The table lists the ionisation energy and band gap of 10 films that contain oxygen, calculated with r2SCAN+rVV10 in VASP 6.6.1. The geometries used here come from an earlier relaxation with PBEsol.

```json
[
  {"crystal": "SiO2(100)", "crystal structure": "rutile", "film": "4.2 Å", "ionisation energy (eV)": 9.31, "band gap (eV)": 5.40},
  {"crystal": "ScPO4(110)", "crystal structure": "I4_1/amd", "film": "9.3 Å", "ionisation energy (eV)": 8.24, "band gap (eV)": 4.82},
  {"crystal": "LaTaO4(001)", "crystal structure": "P2_1/c", "film": "3.8 Å", "ionisation energy (eV)": 6.16, "band gap (eV)": 4.73},
  {"crystal": "SrZrO3(001)", "crystal structure": "Pnma", "film": "5.8 Å", "ionisation energy (eV)": 5.63, "band gap (eV)": 3.87},
  {"crystal": "Li2SnO3(100)", "crystal structure": "Cmc2_1", "film": "5.0 Å", "ionisation energy (eV)": 6.54, "band gap (eV)": 3.02},
  {"crystal": "YCuO2(11-20)", "crystal structure": "R-3m", "film": "3.5 Å", "ionisation energy (eV)": 4.91, "band gap (eV)": 2.75},
  {"crystal": "Li2Ga2S3O(11-20)", "crystal structure": "–", "film": "8 Å, O at the surface", "ionisation energy (eV)": 6.02, "band gap (eV)": 2.71},
  {"crystal": "NaLaO2(001)", "crystal structure": "I4_1/amd", "film": "14.2 Å", "ionisation energy (eV)": 3.35, "band gap (eV)": 2.45},
  {"crystal": "ScGaO3(10-10)", "crystal structure": "P6_3/mmc", "film": "8.6 Å", "ionisation energy (eV)": 5.48, "band gap (eV)": 1.87},
  {"crystal": "SrCaO2(11-20)", "crystal structure": "P-6m2", "film": "8.5 Å", "ionisation energy (eV)": 2.48, "band gap (eV)": 1.28}
]
```

The band gap ranges from 1.28 eV for SrCaO2(11-20) to 5.40 eV for SiO2(100). On the whole, the band gap increases with the ionisation energy, though the trend admits exceptions. One departure from the trend concerns Li2SnO3(100) and LaTaO4(001). The ionisation energy is 6.54 eV for Li2SnO3(100) and 6.16 eV for LaTaO4(001), while the band gap is 3.02 eV and 4.73 eV respectively, so the band gap of Li2SnO3(100) is smaller.